Formation energy and density for a set of crystals that contain tellurium

Below are 17 crystals that contain tellurium. Their formation energy and density come from rVV10 calculations run in VASP. The column for mean atomic mass is taken from the formula alone.

```
crystal             formation energy (eV/atom)  density (g/cm³)  mean atomic mass (u)
TeO2 (Aea2)                              −0.94              6.0                 53.20
Ge7SnTe4 (Cm)                             0.02              5.2                 94.79
GeSnTe2 (P4/mmm)                         −0.19              5.9                111.63
TaMoTe4 (P-6m2)                          −0.20              7.9                131.22
Zr2Te3Se (P3m1)                          −0.83              5.8                107.37
NbMoTe4 (P-6m2)                          −0.26              7.1                116.54
W4Te3S5 (Cm)                             −0.52              8.1                106.54
Mg2Bi2Te5 (P-3m1)                        −0.38              5.7                122.73
GeBi2Te4 (R3m)                           −0.18              6.9                143.00
NbSnTe4 (P3m1)                           −0.14              6.4                120.34
In2GeSb2Te7 (P3m1)                       −0.16              6.1                119.92
AlBTeC (P3m1)                             0.45              4.6                 44.35
PbSb2Te2S2 (R-3m)                        −0.35              6.1                110.01
Ga4TeSe3 (P3m1)                          −0.47              4.9                 80.43
Mo4Te5S3 (P3m1)                          −0.41              6.7                 93.17
GeSnTe2 (Pmc2_1)                         −0.17              5.8                111.63
Ga2GeTe4 (R-3m)                          −0.13              6.0                103.21
```

No crystal here has a formation energy above that of AlBTeC, which is 0.45 eV/atom, and none has one below that of TeO2, which is −0.94 eV/atom. The densities do not follow the formation energies in any clear way in these data.

Calculations of this kind do not show whether all of these crystals can be made. Some of them exist only on paper.